# Films that contain lutetium and their calculated band gap and ionisation energy

Listed here are 9 films that contain lutetium with their band gap and ionisation energy, calculated at the PBE level using VASP 6.6.1.

| crystal | crystal structure | film | band gap (eV) | ionisation energy (eV) |
|---|---|---|---|---|
| Lu2Si2O7(110) | C2/m | 10.6 Å | 4.16 | 6.635 |
| LaLu2AlO6(11-20) | – | 8 Å, Al at the surface | 3.73 | 6.685 |
| CsLuS2(11-20) | R-3m | 4.0 Å | 2.85 | 4.957 |
| LuYO3(11-20) | P-3m1 | 3.6 Å | 2.70 | 4.690 |
| La3LuO6(11-20) | P3m1 | 5.8 Å | 2.46 | 3.833 |
| LuInO3(100) | C2/m | 5.8 Å | 2.23 | 6.079 |
| Na2LaLuS4(010) | C2/m | 10.1 Å | 2.13 | 4.710 |
| CsRbLu2Se4(010) | C2/m | 10.4 Å | 1.84 | 4.040 |
| Lu2Sc2BiSb2P(11-20) | – | 9 Å, P at the surface | 0.17 | 4.108 |

A higher ionisation energy usually goes together with a larger band gap in this table. The tendency does not hold for LuInO3(100) and LuYO3(11-20). The ionisation energy is 6.079 eV for LuInO3(100) and 4.690 eV for LuYO3(11-20), so it is higher for LuInO3(100), whereas the band gap of LuInO3(100) (2.23 eV) is smaller than that of LuYO3(11-20) (2.70 eV). The ionisation energy ranges from 3.833 eV for La3LuO6(11-20) to 6.685 eV for LaLu2AlO6(11-20).